Here we list maximum zone-centre phonon frequency without LO shift, shear modulus and density for 8 crystals of three elements. The calculations used r2SCAN and were run in VASP 6.6.1. Note on mean atomic mass: it is derived from the formula alone.

| crystal | structure | mean atomic mass (u) | max. phonon at Γ, no LO shift (cm⁻¹) | shear modulus (GPa) | density (g/cm³) |
|---|---|---|---|---|---|
| Al4As3P | Pmm2 | 45.46 | 420 | 46.9 | 3.39 |
| Ga3As2P | I-4m2 | 65.00 | 355 | 51.1 | 4.93 |
| CsCdCl3 | cubic perovskite | 70.33 | 235 | 17.2 | 4.01 |
| AlIn2As3 | P3m1 | 80.23 | 358 | 33.2 | 5.02 |
| Al2GaSb3 | I-4m2 | 81.49 | 340 | 33.2 | 4.61 |
| RbCdBr3 | cubic perovskite | 87.52 | 161 | 13.2 | 4.35 |
| HgCdTe2 | P-4m2 | 142.05 | 143 | 14.0 | 6.66 |
| TlAgTe | Pnma | 146.62 | 127 | 11.7 | 8.55 |

The shear modulus is highest for Ga3As2P and lowest for TlAgTe. The values are 51.1 GPa and 11.7 GPa. Sorting by shear modulus roughly sorts by maximum zone-centre phonon frequency without LO shift too. Crystals with a higher shear modulus mostly have a higher maximum zone-centre phonon frequency without LO shift.

One exception is Ga3As2P. It has a higher shear modulus than Al4As3P (51.1 GPa against 46.9 GPa), but its maximum zone-centre phonon frequency without LO shift is lower (355 cm⁻¹ against 420 cm⁻¹). Of the crystals listed, 3 contain arsenic. On average their shear modulus is 43.7 GPa. The other crystals average 17.9 GPa.